## Defect formation energy, maximum shift of a host atom and outward shift of the neighbours across point defects in crystals that contain copper

Here 8 point defects in crystals that contain copper appear with their defect formation energy, maximum shift of a host atom and outward shift of the neighbours, each computed with PET-OMat-S using UPET.

```json
[
  {"crystal": "Al4InCuS8", "crystal structure": "R3m", "defect": "S vacancy (next to 3 Al and 1 In), cell of 27 atoms", "defect formation energy (eV)": 2.8, "max. shift of a host atom (Å)": 1.4, "mean outward shift of neighbours (Å)": -0.13},
  {"crystal": "Ti3Ta3Cu2Ru4", "crystal structure": "P-3m1", "defect": "Ru vacancy (8-fold site), cell of 35 atoms", "defect formation energy (eV)": 2.2, "max. shift of a host atom (Å)": 0.2, "mean outward shift of neighbours (Å)": -0.11},
  {"crystal": "AlInCu2O4", "crystal structure": "P-3m1", "defect": "Cu-on-In antisite, cell of 32 atoms", "defect formation energy (eV)": 2.0, "max. shift of a host atom (Å)": 0.1, "mean outward shift of neighbours (Å)": -0.07},
  {"crystal": "Co2CuS4", "crystal structure": "spinel", "defect": "Cu-on-S antisite, cell of 28 atoms", "defect formation energy (eV)": 2.0, "max. shift of a host atom (Å)": 0.5, "mean outward shift of neighbours (Å)": 0.14},
  {"crystal": "CdCu2GeSe4", "crystal structure": "I-42m", "defect": "Cu-on-Ge antisite, cell of 32 atoms", "defect formation energy (eV)": 1.0, "max. shift of a host atom (Å)": 0.2, "mean outward shift of neighbours (Å)": -0.05},
  {"crystal": "In4CuAg", "crystal structure": "I422", "defect": "Cu-on-In antisite, cell of 24 atoms", "defect formation energy (eV)": 0.5, "max. shift of a host atom (Å)": 0.4, "mean outward shift of neighbours (Å)": -0.02},
  {"crystal": "KCuH3", "crystal structure": "I4/mcm", "defect": "H vacancy (1-fold site), cell of 29 atoms", "defect formation energy (eV)": 0.2, "max. shift of a host atom (Å)": 0.5, "mean outward shift of neighbours (Å)": 0.38},
  {"crystal": "Mg3Cu2As2Te", "crystal structure": "P4/mmm", "defect": "Cu vacancy, cell of 31 atoms", "defect formation energy (eV)": -0.2, "max. shift of a host atom (Å)": 0.3, "mean outward shift of neighbours (Å)": -0.04}
]
```

- The table shows a tendency for the outward shift of the neighbours to decrease as the defect formation energy increases.
- The Cu-on-S antisite in Co2CuS4 breaks the pattern relative to the Cu vacancy in Mg3Cu2As2Te. Its defect formation energy is higher (2.0 eV against -0.2 eV), and still its outward shift of the neighbours is larger (0.14 Å against -0.04 Å).
- The H vacancy in KCuH3 has the largest outward shift of the neighbours in the table, 0.38 Å, and the S vacancy in Al4InCuS8 the smallest, -0.13 Å.

The defect energies are for neutral defects, with atoms exchanged with the pure elements.